Crystals of space group Cmcm: volume per atom and density

Take 12 crystals of space group Cmcm. Their volume per atom and density, as listed below, were obtained from PBE calculations in VASP 6.6.1.

| crystal | volume per atom (Å³) | density (g/cm³) |
|---|---|---|
| Ge3Sn | 26.89 | 5.20 |
| Ni3Se2S | 17.47 | 5.80 |
| Co2Mo3Si3 | 13.12 | 7.75 |
| MnB | 8.32 | 6.56 |
| MoB | 10.41 | 8.51 |
| Al2O3 | 8.43 | 4.02 |
| TaFeO4 | 13.57 | 6.13 |
| TaSi2 | 15.17 | 8.65 |
| SrCaTi2O6 | 11.86 | 4.47 |
| CaNi2O4 | 10.16 | 5.17 |
| Al2GaSb3 | 29.03 | 4.66 |
| Au2SiP2 | 19.95 | 8.06 |

- Does the density follow the volume per atom? In this table, not in any clear way.
- Here is the rule we use. Take the mean atomic mass in u. Divide it by the volume per atom in Å³. Multiply by 1.6605, and the result is the density in g/cm³.
- MnB and Al2O3 almost match in volume per atom: 8.32 Å³ against 8.43 Å³. In density they differ clearly: 6.56 g/cm³ against 4.02 g/cm³.